## Values of band gap, electron affinity and ionisation energy in films with (100) faces

For 7 films with (100) faces, we calculated the band gap, electron affinity and ionisation energy with PBEsol, using GPAW 26.7.0. The results are collected in the table below. The crystal structures had been relaxed with r2SCAN before these calculations.

```
crystal         crystal structure    film  band gap (eV)  electron affinity (eV)  ionisation energy (eV)
Ga2O3(100)                   C2/m  11.9 Å           2.11                    5.06                   7.167
NaNO2(100)                   Imm2   7.1 Å           2.39                    3.12                   5.512
PbHBrO(100)                  Pnma  10.9 Å           2.68                    3.63                   6.303
Li2GeO3(100)               Cmc2_1  14.5 Å           3.83                    2.31                   6.138
KCdSb(100)                 P4/nmm   4.8 Å           0.50                    2.39                   2.886
Mg5Te3Se2(100)               C2/m  18.3 Å           1.12                    4.09                   5.218
RbAuI3(100)                  C2/m  11.7 Å           0.67                    4.17                   4.843
```

Crystals with a larger band gap tend to have a higher ionisation energy as well, though not necessarily without exceptions. The trend does not hold for Li2GeO3(100) and Ga2O3(100). Although the band gap of Li2GeO3(100) is larger (3.83 eV versus 2.11 eV), its ionisation energy (6.138 eV) is lower than that of Ga2O3(100) (7.167 eV). The ionisation energy is highest for Ga2O3(100) (7.167 eV) and lowest for KCdSb(100) (2.886 eV).